## Maximum zone-centre phonon frequency without LO shift, density and minimum optical phonon frequency computed for a set of crystals that contain bismuth

Below are the maximum zone-centre phonon frequency without LO shift, density and minimum optical phonon frequency of 11 crystals that contain bismuth. They were calculated with VASP 6.6.1, using PBEsol.

| crystal | max. phonon at Γ, no LO shift (cm⁻¹) | density (g/cm³) | min. optical phonon at Γ (cm⁻¹) |
|---|---|---|---|
| Bi3Sb5 (R3m) | 137.78 | 8.062 | 33 |
| Li2GaBiO4 (P-3m1) | 899.70 | 5.425 | -135 |
| ScBiH6 (Fm-3m) | 1658.06 | 3.248 | -95 |
| AlIn2BiAs2 (Cm) | 335.65 | 5.855 | 30 |
| CsBi2 (cubic Laves) | 75.73 | 8.172 | 49 |
| CuBiS2 (I-42d) | 287.08 | 5.931 | -29 |
| Y2BiO2 (I4/mmm) | 537.31 | 7.085 | 63 |
| AlBBiAs (R3m) | 599.52 | 6.120 | 64 |
| Al3Bi2As (P3m1) | 340.45 | 5.523 | 29 |
| BaBi3 (Cu3Au type) | 113.31 | 9.807 | 46 |
| Cs2NaBiBr6 (Fm-3m) | 172.88 | 4.414 | -26 |

Crystals with a higher minimum optical phonon frequency mostly had a higher density as well. AlBBiAs was an exception when compared with BaBi3. Its minimum optical phonon frequency was higher, 64 cm⁻¹ against 46 cm⁻¹, and yet its density was lower, 6.120 g/cm³ against 9.807 g/cm³. BaBi3 had the highest density in the table (9.807 g/cm³), and ScBiH6 had the lowest density (3.248 g/cm³).

For the phonon frequencies below, imaginary modes were recorded with a negative sign. The presence of such a mode showed that the structure did not correspond to a stable form.